## Films with (110) faces: minimum direct gap, ionisation energy and electron affinity

The following table covers 8 films with (110) faces. The minimum direct gap, ionisation energy and electron affinity given there were calculated in VASP 6.6.1 with HSE03. The structures were not relaxed in these calculations but had been relaxed with r2SCAN before.

```json
[
  {"crystal": "ZrSnS4(110)", "crystal structure": "Imma", "film": "10.3 Å", "minimum direct gap (eV)": 1.8, "ionisation energy (eV)": 6.68, "electron affinity (eV)": 4.915},
  {"crystal": "TlPbI3(110)", "crystal structure": "Cmcm", "film": "13.1 Å", "minimum direct gap (eV)": 2.9, "ionisation energy (eV)": 6.38, "electron affinity (eV)": 3.500},
  {"crystal": "AlP(110)", "crystal structure": "zinc blende", "film": "9.7 Å", "minimum direct gap (eV)": 1.8, "ionisation energy (eV)": 6.08, "electron affinity (eV)": 4.505},
  {"crystal": "ZnO(110)", "crystal structure": "rock salt", "film": "6.0 Å", "minimum direct gap (eV)": 1.3, "ionisation energy (eV)": 6.01, "electron affinity (eV)": 4.704},
  {"crystal": "CuInS2(110)", "crystal structure": "I-42d", "film": "7.8 Å", "minimum direct gap (eV)": 1.6, "ionisation energy (eV)": 5.68, "electron affinity (eV)": 4.131},
  {"crystal": "GaCuTe2(110)", "crystal structure": "I-42d", "film": "6.4 Å", "minimum direct gap (eV)": 1.2, "ionisation energy (eV)": 5.39, "electron affinity (eV)": 4.497},
  {"crystal": "BSb(110)", "crystal structure": "zinc blende", "film": "7.4 Å", "minimum direct gap (eV)": 1.5, "ionisation energy (eV)": 5.08, "electron affinity (eV)": 4.360},
  {"crystal": "InSb(110)", "crystal structure": "zinc blende", "film": "9.2 Å", "minimum direct gap (eV)": 1.2, "ionisation energy (eV)": 4.84, "electron affinity (eV)": 3.647}
]
```

There is a general tendency for the ionisation energy to be higher where the minimum direct gap is larger. An exception can be seen in TlPbI3(110), whose minimum direct gap (2.9 eV) is larger than that of ZrSnS4(110) (1.8 eV), while its ionisation energy (6.38 eV) is lower than that of ZrSnS4(110) (6.68 eV).